# Calculated density, elastic constant C11 and longitudinal speed of sound, crystals of three elements

Below are density, elastic constant C11 and longitudinal speed of sound for 12 crystals of three elements. All numbers come from our own MACE-MPA-0 calculations in MACE.

\begin{tabular}{lrrrr}
\hline
crystal & structure & density (g/cm³) & C11 (GPa) & longitudinal speed of sound (km/s) \\
\hline
Cu3AgPt & R3m & 11.61 & 236.6 & 4.226 \\
HfWSi & I4mm & 13.12 & 279.1 & 4.411 \\
Mg2Cu3O5 & R3m & 4.44 & 177.3 & 5.784 \\
CoRhRu & P3m1 & 11.03 & 504.0 & 6.452 \\
Al7Si7Ge2 & P3m1 & 2.40 & 59.8 & 5.548 \\
Ru6WMo & P-6m2 & 12.70 & 539.5 & 6.514 \\
Zr2ZnPt & P4mm & 9.81 & 164.6 & 4.254 \\
CsAlSe2 & Fd-3m & 3.32 & 28.4 & 3.167 \\
ErNbO2 & R-3m & 9.88 & 384.4 & 6.398 \\
Ga2BiAs & P3m1 & 6.14 & 63.0 & 3.247 \\
Sc4AlN5 & R-3m & 4.22 & 423.9 & 9.855 \\
TaIr2Mo5 & P-4m2 & 13.91 & 437.7 & 5.114 \\
\hline
\end{tabular}

The density and the elastic constant C11 tend to rise together here: a higher density usually comes with a higher elastic constant C11. Compare Cu3AgPt with Sc4AlN5: the density of Cu3AgPt is higher (11.61 g/cm³ against 4.22 g/cm³), and still its elastic constant C11 is lower, at 236.6 GPa against 423.9 GPa.